Films that contain oxygen, calculated electron affinity, mean nearest-neighbour distance, ionisation energy and band gap

We ran PBE calculations in the unnamed code for 10 films that contain oxygen. The table shows the resulting electron affinity, mean nearest-neighbour distance, ionisation energy and band gap.

| crystal | crystal structure | film | electron affinity (eV) | mean nearest-neighbour distance (Å) | ionisation energy (eV) | band gap (eV) |
|---|---|---|---|---|---|---|
| LaClO(101) | P4/nmm | 14.2 Å | 2.5 | 2.5726 | 6.5 | 4.0 |
| CaO(110) | rock salt | 13.7 Å | 1.4 | 2.3196 | 3.7 | 2.2 |
| CdSn2O3(100) | C2/m | 9.1 Å | 2.9 | 2.1557 | 4.5 | 1.5 |
| Sr2TiSnO6(100) | I4/m | 8.5 Å | 3.7 | 2.0529 | 6.1 | 2.4 |
| Zr3HfO8(010) | Immm | 10.4 Å | 4.3 | 2.0348 | 6.9 | 2.6 |
| ZnO(10-10) | wurtzite | 11.4 Å | 4.9 | 1.9407 | 5.8 | 0.9 |
| MoPbO4(001) | I4_1/a | 9.2 Å | 4.4 | 1.9167 | 7.1 | 2.7 |
| KBrO3(11-20) | R3m | 15.1 Å | 2.3 | 1.9098 | 6.4 | 4.2 |
| GeO2(110) | rutile | 9.5 Å | 6.4 | 1.8706 | 7.6 | 1.2 |
| Mg2As2O7(110) | C2/m | 5.2 Å | 4.4 | 1.7614 | 7.6 | 3.3 |

Of all entries, LaClO(101) has the largest mean nearest-neighbour distance, 2.5726 Å. Mg2As2O7(110) has the smallest one, 1.7614 Å. On the whole, the mean nearest-neighbour distance is smaller in crystals whose ionisation energy is higher. LaClO(101) and ZnO(10-10) go against this tendency. LaClO(101) has the higher ionisation energy (6.5 eV against 5.8 eV), but its mean nearest-neighbour distance is larger (2.5726 Å against 1.9407 Å).